The table lists the density and mean nearest-neighbour distance of 14 crystals of space group P-6m2, calculated with CHGNet 0.3.0 in the chgnet package.

| crystal | density (g/cm³) | mean nearest-neighbour distance (Å) |
|---|---|---|
| Sc4CdPb | 5.91 | 2.98 |
| PtIr | 21.24 | 2.74 |
| In3Pd8Sn | 10.66 | 2.70 |
| Rh3Ru7 | 12.03 | 2.66 |
| Pd4SiGe | 9.71 | 2.58 |
| Fe2BiP | 9.02 | 2.44 |
| Co4SiGe | 8.36 | 2.33 |
| HfMoN2 | 11.77 | 2.20 |
| W6MoN7 | 14.82 | 2.19 |
| MgZnO2 | 4.36 | 2.03 |
| NaLiB2C2 | 2.40 | 1.91 |
| KSrCO3F | 2.94 | 1.85 |
| KCaCO3F | 2.54 | 1.79 |
| KMgCO3F | 2.64 | 1.69 |

The density tends to be higher where the mean nearest-neighbour distance is larger. Counterexample: Sc4CdPb and W6MoN7. Mean nearest-neighbour distance: 2.98 Å and 2.19 Å. Density: 5.91 g/cm³ and 14.82 g/cm³. So Sc4CdPb has the larger mean nearest-neighbour distance and yet the lower density.